Calculated values of longitudinal speed of sound, mean nearest-neighbour distance, elastic constant C12 and elastic constant C44 for crystals that contain oxygen

For 13 crystals that contain oxygen, the longitudinal speed of sound, mean nearest-neighbour distance, elastic constant C12 and elastic constant C44 were calculated with PBEsol, using the unnamed code, and are given in the following table.

```
crystal             longitudinal speed of sound (km/s)  mean nearest-neighbour distance (Å)  C12 (GPa)  C44 (GPa)
Ca2AuBrO2 (R-3m)                                   4.1                                 2.26      50.74         17
BaSr2CaSb2O (I4mm)                                 3.8                                 2.79      22.67         19
Ba2CaWO6 (I4/m)                                    5.2                                 2.13      84.58         21
NaMoSO (R3m)                                       5.8                                 2.27      50.20         39
Ca2Ti2O5 (P4/mmm)                                  7.9                                 2.08     167.70         48
Th2BiIO2 (P4mm)                                    3.6                                 2.69      58.35         63
HfO2 (fluorite)                                    6.2                                 2.18     108.72         70
Sc3InO (Pm-3m)                                     6.2                                 2.38      63.87         73
Lu2O3 (R-3c)                                       5.1                                 2.17     142.84         75
MgGeO3 (R-3)                                       7.9                                 1.90     137.24         84
Lu2Ti2O7 (Fd-3m)                                   6.8                                 2.00     125.12         97
ScGa2InO6 (P-3m1)                                  7.2                                 1.98     152.72         99
Mg4VO5 (I4/m)                                      9.0                                 2.10      89.21        116
```

Crystals with a higher elastic constant C44 tend to have a higher longitudinal speed of sound as well. Of Lu2O3 and Ca2Ti2O5, it is Lu2O3 that has the higher elastic constant C44 (75 GPa, against 48 GPa for Ca2Ti2O5). Its longitudinal speed of sound, however, is lower: 5.1 km/s against 7.9 km/s.